### Calculated lattice parameter a, density of states near the Fermi level and density for crystals of space group P-3m1 that contain aluminium

Values of lattice parameter a, density of states near the Fermi level and density were calculated for 10 crystals of space group P-3m1 that contain aluminium using SCAN in VASP and are tabulated here.

```
crystal      a (Å)  DOS within 0.2 eV of the Fermi level (states/eV per atom)  density (g/cm³)
TiAl        2.9394                                                      0.707             3.74
TaAl        2.8883                                                      0.569            10.27
Al2GaInSe6  3.8510                                                      0.370             4.90
Al3Ru2      4.1686                                                      0.334             6.24
LaTiAl2O6   3.4030                                                      0.319             4.86
YAl2Si2     4.1774                                                      0.305             3.33
Al3Ni2      3.9825                                                      0.248             4.93
Al3Cu2      4.0762                                                      0.225             4.84
Al3Pd2      4.1845                                                      0.214             6.26
Al3Pt2      4.1842                                                      0.166            10.04
```

The lattice parameter a ranges from 2.8883 Å for TaAl to 4.1845 Å for Al3Pd2. In general, a larger lattice parameter a goes with a lower density of states near the Fermi level in this table. One exception is Al3Ru2 compared with Al3Ni2. Its lattice parameter a of 4.1686 Å exceeds the 3.9825 Å of Al3Ni2, while its density of states near the Fermi level of 0.334 states/eV per atom is higher than the 0.248 states/eV per atom of Al3Ni2. For Al3Ni2 3.9825 Å, Al3Pd2 4.1845 Å, Al3Pt2 4.1842 Å, where only one element changes down a group, the lattice parameter a neither rises nor falls consistently.